## Mercury-doped crystals: change in volume per atom and distance to the site's neighbours

I computed change in volume per atom and distance to the site's neighbours for 16 mercury-doped crystals with PBE, using VASP. The results are in the table.

| crystal | crystal structure | defect | change in volume (%) | mean distance to neighbours (Å) |
|---|---|---|---|---|
| ZnTe | zinc blende | Hg-doped, cell of 32 atoms | 1.41 | 2.839 |
| AlIn5P6 | Pm | Hg-doped, cell of 24 atoms | -0.24 | 2.560 |
| AlInSbAs | Pmm2 | Hg-doped, cell of 32 atoms | -0.27 | 2.753 |
| Al2Os | I4/mmm | Hg-doped, −1.6% biaxial strain in the (001) plane, cell of 48 atoms | 0.94 | 2.859 |
| AlGa4InSb6 | P3m1 | Hg-doped, cell of 36 atoms | 0.80 | 2.808 |
| MgCd | Pmma | Hg-doped, cell of 32 atoms | -0.05 | 3.128 |
| In2SbAs | P-4m2 | Hg-doped, cell of 32 atoms | -0.31 | 2.759 |
| Al | fcc | Hg-doped, cell of 27 atoms | 1.94 | 2.914 |
| AlGa5As6 | P3m1 | Hg-doped, cell of 36 atoms | 1.10 | 2.630 |
| CuInS2 | I-42d | Hg-doped, cell of 32 atoms | 0.00 | 2.578 |
| Al2GaN3 | Cmc2_1 | Hg-doped, cell of 24 atoms | 3.61 | 2.218 |
| Li2CdPb | Heusler | Hg-doped, cell of 32 atoms | -0.03 | 2.933 |
| Ag | fcc | Hg-doped, cell of 27 atoms | 1.03 | 2.966 |
| AlP | zinc blende | Hg-doped, cell of 32 atoms | 1.28 | 2.541 |
| AlGa2InSb4 | Pm | Hg-doped, cell of 32 atoms | -0.95 | 2.803 |
| NaBiO3 | R-3 | Hg-doped, cell of 30 atoms | 1.24 | 2.457 |

The distance to the site's neighbours does not track the change in volume per atom here, as far as I can see. Hg-doped MgCd has the largest distance to the site's neighbours in the table, 3.128 Å. Hg-doped Al2GaN3 has the smallest, 2.218 Å.